**Table of density of states near the Fermi level and work function for films that contain barium**

Each of the 14 films that contain barium in the table was calculated with PBE in GPAW, and the rows give the resulting density of states near the Fermi level and work function. Structural relaxation was not part of these runs. It had been done before, with PBEsol.

| crystal | crystal structure | film | DOS within 0.2 eV of the Fermi level (states/eV per atom) | work function (eV) |
|---|---|---|---|---|
| BaGe3(10-11) | P6_3/mmc | 11.5 Å | 0.240 | 3.61 |
| BaIr2P2(101) | I4/mmm | 7.5 Å | 0.264 | 3.88 |
| Ba4Ca6N5(11-20) | – | 9 Å, Ba at the surface | 0.351 | 2.01 |
| BaHgPb(001) | C2/m | 18.3 Å | 0.389 | 2.78 |
| BaPd2As2(100) | I4/mmm | 8.9 Å | 0.413 | 3.71 |
| BaSi2(11-20) | P6/mmm | 16.4 Å | 0.418 | 3.08 |
| BaCu2As2(101) | I4/mmm | 11.8 Å | 0.444 | 4.37 |
| BaPtSi3(100) | I4mm | 6.6 Å | 0.491 | 3.62 |
| BaRh2As2(101) | I4/mmm | 11.5 Å | 0.508 | 4.02 |
| BaCaSi2(001) | – | 8 Å, Ba at the surface | 0.513 | 2.11 |
| Ba2BiSb2(001) | Immm | 10.0 Å | 0.518 | 1.48 |
| BaRu2As2(101) | I4/mmm | 11.8 Å | 0.649 | 4.19 |
| BaNiS2(100) | P4/nmm | 8.7 Å | 0.681 | 3.93 |
| BaSr(010) | Cmmm | 13.4 Å | 1.197 | 2.56 |

The density of states near the Fermi level and the work function show no clear relation in this table. A mean work function of 4.07 eV is found for the 4 crystals that contain arsenic, compared with 2.91 eV for all others.